This entry collects lattice parameter b, bulk modulus and effective hole mass of 6 crystals of space group I2_12_12_1, each obtained with r2SCAN in the unnamed code.

| crystal | b (Å) | bulk modulus (GPa) | hole mass (mₑ) |
|---|---|---|---|
| MgSiSbAs | 6.217 | 55.1 | 0.2 |
| ZnGeSbP | 5.805 | 64.9 | 0.1 |
| PNO | 4.773 | 57.6 | 2.0 |
| AsNO | 5.083 | 45.7 | 2.2 |
| SbNO | 5.834 | 23.7 | 3.1 |
| ZnSiSbAs | 5.864 | 65.1 | 0.1 |

ZnSiSbAs has the highest bulk modulus in the table (65.1 GPa), and SbNO has the lowest bulk modulus (23.7 GPa). As a rule, though not strictly, the bulk modulus falls as the effective hole mass rises in this table. PNO and MgSiSbAs go against this tendency: PNO has the larger effective hole mass (2.0 mₑ against 0.2 mₑ), yet its bulk modulus is higher (57.6 GPa against 55.1 GPa).